## Crystals of space group Pm: calculated mean nearest-neighbour distance and bulk modulus

Using UPET, we computed the mean nearest-neighbour distance and bulk modulus of 11 crystals of space group Pm at the PET-MAD-S 1.6 level. The results are listed in the table.

| crystal | mean nearest-neighbour distance (Å) | bulk modulus (GPa) |
|---|---|---|
| Na8Tl2Br2ClF7 | 2.4281 | 26 |
| BaCa7Pb16 | 3.2546 | 34 |
| Ga4In4Sb7As | 2.6840 | 46 |
| Cd4TeSeS2 | 2.5951 | 50 |
| Al2Ga3In2BP8 | 2.2943 | 81 |
| Sc2TaVAl2As2 | 2.5909 | 117 |
| AlGa3In4SbN7 | 2.0365 | 135 |
| YScAl4N6 | 1.9811 | 140 |
| Y2Sc3InN6 | 2.1550 | 143 |
| Al4GaInN6 | 1.9103 | 192 |
| ZrHf3SiCN2 | 2.3375 | 195 |

The mean nearest-neighbour distance and the bulk modulus are inversely correlated: where the mean nearest-neighbour distance is larger, the bulk modulus is usually lower. This trend is not without exceptions. ZrHf3SiCN2 has a larger mean nearest-neighbour distance than AlGa3In4SbN7 (2.3375 Å against 2.0365 Å), yet its bulk modulus is higher (195 GPa against 135 GPa). Although the mean nearest-neighbour distance is almost identical for Al2Ga3In2BP8 (2.2943 Å) and ZrHf3SiCN2 (2.3375 Å), the bulk modulus differs markedly, at 81 GPa and 195 GPa, respectively.